**Single layers and their maximum atomic spin moment, band gap, electron affinity and ionisation energy**

So what's in the table: 9 single layers, with maximum atomic spin moment, band gap, electron affinity and ionisation energy for each, worked out using HSE06 in VASP. The structures themselves were relaxed beforehand with PBE.

| crystal | max. spin moment of an atom (μB) | band gap (eV) | electron affinity (eV) | ionisation energy (eV) |
|---|---|---|---|---|
| Mn2CrO6 | 3.1 | 2.0 | 7.224 | 9.25 |
| LaGdBr6 | 6.9 | 5.5 | 3.045 | 8.51 |
| MnF2 | 4.7 | 4.9 | 2.921 | 7.82 |
| MnI2 | 4.5 | 3.3 | 3.176 | 6.52 |
| CrI3 | 3.3 | 2.0 | 4.439 | 6.46 |
| CrMoGe2Se6 | 3.3 | 1.5 | 4.718 | 6.20 |
| CrI2 | 3.8 | 2.4 | 3.720 | 6.10 |
| CrSiTeS2 | 3.2 | 1.7 | 4.264 | 5.95 |
| MnBi2Te2Se2 | 4.5 | 1.4 | 4.432 | 5.80 |

Crystals with a larger electron affinity mostly have a smaller maximum atomic spin moment. CrI3 and CrSiTeS2 don't follow the trend. The electron affinity of CrI3 is 4.439 eV, that of CrSiTeS2 4.264 eV, yet CrI3 has the larger maximum atomic spin moment: 3.3 μB against 3.2 μB. LaGdBr6 has the largest maximum atomic spin moment here, 6.9 μB. At the other end is Mn2CrO6, with 3.1 μB.